# A look at films that contain sulfur through their ionisation energy, electron affinity and band gap

The table below lists the ionisation energy, electron affinity and band gap of 9 films that contain sulfur, all calculated with PW91 in PySCF 2.15.1. The atomic positions and cell shapes come from an earlier relaxation with PBEsol, a different method from the one used for the values themselves.

```
crystal,crystal structure,film,ionisation energy (eV),electron affinity (eV),band gap (eV)
In2TeS(100),Pmn2_1,8.4 Å,5.350,4.6,0.77
Ba3Pb2S5(110),–,"11 Å, Pb at the surface",5.228,4.6,0.58
Hg2SeS(11-20),P3m1,6.4 Å,5.594,4.2,1.34
SnS(110),rock salt,12.2 Å,4.397,3.8,0.59
AlAgS2(110),I-42d,8.0 Å,6.130,4.0,2.10
PbS(001),rock salt,17.7 Å,4.363,3.4,0.99
CdS(110),zinc blende,8.2 Å,6.037,4.3,1.77
CdHgTeS(11-20),R3m,8.7 Å,5.316,4.3,1.04
HgS(110),zinc blende,6.2 Å,5.452,4.5,0.98
```

The band gap and the ionisation energy are broadly linked, in that crystals with a larger band gap mostly show a higher ionisation energy. One exception is PbS(001). Its band gap of 0.99 eV is larger than the 0.77 eV of In2TeS(100), but its ionisation energy, at 4.363 eV, is lower than that of In2TeS(100), at 5.350 eV. A further exception appears with CdHgTeS(11-20) and HgS(110). The band gap of CdHgTeS(11-20) is larger, at 1.04 eV compared with 0.98 eV for HgS(110), but its ionisation energy, 5.316 eV, is lower than that of HgS(110), which is 5.452 eV. No crystal here exceeds AlAgS2(110) in band gap, which reaches 2.10 eV, and none falls below Ba3Pb2S5(110), at 0.58 eV.